We calculated the band gaps of 9 crystals that contain iodine with PBEsol+D3(BJ) in GPAW 26.7.0. The table reports the results. A separate relaxation with r2SCAN+D3(BJ) supplied the crystal structures. The mean atomic mass is not a result of the calculations. It follows directly from the formula.

```
crystal    structure  mean atomic mass (u)  band gap (eV)
SbI3             R-3                 125.6           2.01
BiSI            Pnma                 122.6           1.69
Bi4S4I3Cl         Pm                 115.0           1.57
CuTe2I        P2_1/c                 111.4           0.75
Bi2S2ICl      Pmn2_1                 107.4           1.69
GaCuI4          P2/m                 106.8           0.00
Bi4S4ICl3         Pm                  99.8           1.53
SbSI            Pnma                  93.6           1.55
BeI2            Ibam                  87.6           3.96
```

The band gap ranges from 0.00 eV for GaCuI4 to 3.96 eV for BeI2. The mean atomic mass does not follow the band gap in any evident way. Band gaps calculated with PBEsol+D3(BJ) are usually smaller than measured ones.